Mean nearest-neighbour distance and formation energy of crystals of three elements

Here we have calculated the mean nearest-neighbour distance and formation energy for 7 crystals of three elements, using SevenNet-0 as the method and SevenNet as the program, and collected the results in a table.

| crystal | structure | mean nearest-neighbour distance (Å) | formation energy (eV/atom) |
|---|---|---|---|
| Sc2Os2O7 | Fd-3m | 2.038 | -2.04 |
| Y3InN4 | Pm-3m | 2.433 | -1.26 |
| ZrWN2 | P-3m1 | 2.221 | -0.82 |
| Li2Au3Sn | C2/m | 2.786 | -0.43 |
| Al3In5P8 | R3m | 2.466 | -0.35 |
| CuAuSn2 | Pnnm | 2.717 | -0.11 |
| Co10NiPd5 | Pm | 2.482 | 0.08 |

Of all the crystals listed, Co10NiPd5 has the highest formation energy (0.08 eV/atom) and Sc2Os2O7 the lowest (-2.04 eV/atom). There is a clear trend between the mean nearest-neighbour distance and the formation energy. On the whole, the crystals with a larger mean nearest-neighbour distance also show a higher formation energy. The comparison of Li2Au3Sn with Co10NiPd5 goes against the trend. Although Li2Au3Sn has the larger mean nearest-neighbour distance of the two, 2.786 Å rather than 2.482 Å, its formation energy is lower: -0.43 eV/atom against 0.08 eV/atom.